We calculated minimum direct gaps for 19 crystals of four elements with HSE06@PBE, using GPAW. The table gives the results. The calculations use structures relaxed with PBEsol. Unlike the other columns, the mean atomic mass comes from the formula alone.

```
crystal             minimum direct gap (eV)  mean atomic mass (u)
AlGa2SbAs2 (Imm2)                       1.1                 73.01
Ge8Te4Se3S (C2/m)                       0.4                 85.03
Al2Ga3InN6 (Cm)                         3.0                 38.50
CdAgPO4 (Cmcm)                          3.6                 45.04
MgZnGa4O8 (F-43m)                       4.7                 35.47
Mg4ZnCdO6 (P-3m1)                       3.9                 30.92
LiGaTeS (R3m)                           2.4                 59.08
Zn2Be2Te3S (Cm)                         2.1                 70.46
SrCaZr2O6 (Amm2)                        5.9                 40.61
NaLiB2Br8 (Amm2)                        5.9                 57.57
AlGa2InAs4 (P-42m)                      1.2                 72.62
MgZnRh4O8 (F-43m)                       2.6                 44.95
CaBeSeS (P3m1)                          2.6                 40.03
Pb2SeSO6 (Pm)                           4.1                 62.14
LuY5Ta2O14 (C2/m)                       5.3                 54.79
Hf2SiPbO8 (I-4m2)                       3.9                 60.02
Bi4PIO4 (C2/m)                          0.8                105.78
Mg6TeSe4S (P3m1)                        2.4                 51.78
Al2Ga3InSb6 (Cm)                        0.8                 92.38
```

For SrCaZr2O6 and CaBeSeS, the mean atomic mass is nearly equal (40.61 u, 40.03 u), whereas the minimum direct gap is clearly not (5.9 eV, 2.6 eV). A higher mean atomic mass generally goes with a smaller minimum direct gap in this set. NaLiB2Br8 departs from this. Its mean atomic mass is higher than that of Al2Ga3InN6 (57.57 u against 38.50 u), yet its minimum direct gap is larger (5.9 eV against 3.0 eV). Of the crystals listed, 4 contain aluminium. Their mean minimum direct gap is 1.5 eV, compared with 3.4 eV for the others.